Computed density, mean nearest-neighbour distance and minimum direct gap for a set of crystals that contain magnesium

Listed below are 6 crystals that contain magnesium and their density, mean nearest-neighbour distance and minimum direct gap, each computed in Quantum ESPRESSO with PBE+D2.

```
crystal,structure,density (g/cm³),mean nearest-neighbour distance (Å),minimum direct gap (eV)
Mg2ZnCdO4,P4mm,5.58,2.0871,1.9
LiMgAs,half-Heusler,3.06,2.6534,1.8
MgO,rock salt,3.61,2.1007,4.8
MgCl2,R-3m,2.31,2.5125,5.6
Mg3Sb2,P-3m1,4.06,2.8826,1.1
Mg2ZnCdS4,P4mm,4.15,2.5572,1.4
```

An inverse relation between mean nearest-neighbour distance and minimum direct gap is observed: a larger mean nearest-neighbour distance mostly goes with a smaller minimum direct gap. A counterexample is MgCl2, whose mean nearest-neighbour distance (2.5125 Å) is larger than that of Mg2ZnCdO4 (2.0871 Å) but whose minimum direct gap (5.6 eV) is larger than the value for Mg2ZnCdO4 (1.9 eV). The mean nearest-neighbour distance hardly distinguishes Mg2ZnCdO4 from MgO, at 2.0871 Å and 2.1007 Å, whereas their minimum direct gaps differ markedly, 1.9 eV against 4.8 eV.